**Films that contain oxygen: electron affinity, ionisation energy and band gap**

This table covers 8 films that contain oxygen. The columns give electron affinity, ionisation energy and band gap, calculated with vdW-DF-C09 in SIESTA. The crystal structures were relaxed beforehand with r2SCAN, a different method.

```
crystal,crystal structure,film,electron affinity (eV),ionisation energy (eV),band gap (eV)
LiInSi2O6(001),C2/c,5.1 Å,4.9,6.01,1.14
MgO(11-20),wurtzite,8.3 Å,2.3,5.39,3.11
SrHfO3(100),Pnma,8.7 Å,2.0,5.60,3.64
HfSnO4(010),Pnc2,4.9 Å,5.4,7.62,2.25
Y2HfO5(001),Cmcm,16.1 Å,0.9,4.32,3.44
CaLaAlO4(100),I4mm,7.4 Å,1.2,4.81,3.58
HfSiO4(110),I4_1/amd,7.0 Å,3.6,7.80,4.23
TaAlO4(110),I4_1md,6.9 Å,4.7,7.95,3.28
```

A larger electron affinity mostly goes with a higher ionisation energy. LiInSi2O6(001) and HfSiO4(110) break the trend. The electron affinity is larger for LiInSi2O6(001) (4.9 eV) than for HfSiO4(110) (3.6 eV). The ionisation energy is lower for LiInSi2O6(001) (6.01 eV) than for HfSiO4(110) (7.80 eV). TaAlO4(110) has the highest ionisation energy in the table, 7.95 eV. The lowest ionisation energy belongs to Y2HfO5(001), with 4.32 eV.